Crystals that contain tellurium: band gaps

For 16 crystals that contain tellurium, the table gives band gaps as calculated with HSEsol in VASP. All structures come from an earlier relaxation with PBEsol, a different method. The column of mean atomic mass follows from the formula alone.

```
crystal,structure,band gap (eV),mean atomic mass (u)
Ge3TeSeS,Cm,0.55,76
Hg5TeSe4,I-4m2,0.00,145
MgZn3Te4,Cm,2.15,91
Pb2TeSe,P-4m2,0.58,155
Zn3HgTe2S2,Cm,0.50,90
Cu2HgSiTe4,I-42m,0.77,108
Mg4TeSe3,Cm,2.83,58
SiGeSn2Te8,P-42m,0.00,113
CdHg2Te3,P3m1,0.23,149
TiSn3Te3SeS4,Cm,0.00,83
HgZnTe2,R3m,0.70,130
ZnCd3Te4,Cm,1.57,114
Pb5Te4Se,R-3m,0.92,163
TiSn3Te2Se2S4,Cm,0.00,79
Zn6Te5Se,Cm,1.98,92
Mg3HgTe2S2,Cm,1.52,74
```

Across the table, the mean atomic mass and the band gap vary without a clear connection. A mean band gap of 2.17 eV belongs to the 3 crystals that contain magnesium. For the remaining crystals it is 0.60 eV. With a mean atomic mass of 113 u and 114 u, SiGeSn2Te8 and ZnCd3Te4 are close, but their band gap differs clearly, 0.00 eV against 1.57 eV.